The table lists the formation energy and density of states near the Fermi level of 13 crystals that contain nitrogen, calculated with PBEsol in Quantum ESPRESSO.

\begin{tabular}{lrr}
\hline
crystal & formation energy (eV/atom) & DOS within 0.2 eV of the Fermi level (states/eV per atom) \\
\hline
InB3P2N2 (P3m1) & -0.098 & 0.10 \\
Pb2IN (R-3m) & 0.061 & 0.15 \\
Ga2CuSiN4 (P-6m2) & -0.279 & 0.17 \\
AlMo2Si2N5 (R3m) & -0.648 & 0.21 \\
GaAuBrN (R3m) & 0.154 & 0.37 \\
Hf4CrN5 (I4/m) & -1.649 & 0.38 \\
ZrTa2Nb2N5 (R-3m) & -1.323 & 0.41 \\
Ti3Mo2N5 (Immm) & -1.331 & 0.41 \\
Hf2Ti2VN5 (I4mm) & -1.762 & 0.47 \\
HfTiNbVN4 (P2/m) & -1.551 & 0.47 \\
Ga4N (Pm-3m) & 0.362 & 0.48 \\
TaNbCN (P-6m2) & -0.823 & 0.49 \\
NaSe3N (R-3c) & 0.205 & 0.71 \\
\hline
\end{tabular}

Ranked by density of states near the Fermi level, the crystals show no orderly sequence in formation energy. No crystal in the table exceeds NaSe3N in density of states near the Fermi level, at 0.71 states/eV per atom, and none falls below InB3P2N2, at 0.10 states/eV per atom.